**Calculated surface energy and mean nearest-neighbour distance for a set of films with (110) faces**

Below are 12 films with (110) faces with their surface energy and mean nearest-neighbour distance. The values were calculated with MACE-MPA-0, using MACE.

\begin{tabular}{lrrrr}
\hline
crystal & crystal structure & film & surface energy (J/m²) & mean nearest-neighbour distance (Å) \\
\hline
W3Mo4(110) & C2/m & 8.6 Å & 3.17 & 2.666 \\
ThSi2(110) & I4\_1/amd & 4.3 Å & 1.11 & 2.634 \\
IrRu(110) & P4/mmm & 11.4 Å & 2.86 & 2.626 \\
In2AsP(110) & I-42d & 8.4 Å & 0.51 & 2.571 \\
Al2CoRu(110) & Heusler & 10.4 Å & 2.23 & 2.509 \\
Fe2Ni3Pt(110) & P4/mmm & 3.6 Å & 2.01 & 2.440 \\
Co3Pd(110) & Pmmm & 6.2 Å & 1.74 & 2.439 \\
AlFeCo2(110) & P4/mmm & 4.0 Å & 2.09 & 2.397 \\
Mg2ZnCdO4(110) & P4mm & 8.8 Å & 0.54 & 2.093 \\
AlRe2B2(110) & Cmmm & 5.9 Å & 2.54 & 2.039 \\
CaB6(110) & Pm-3m & 11.7 Å & 2.46 & 1.860 \\
SiO2(110) & rutile & 6.0 Å & 0.76 & 1.715 \\
\hline
\end{tabular}

I see no clear link between the surface energy and the mean nearest-neighbour distance here.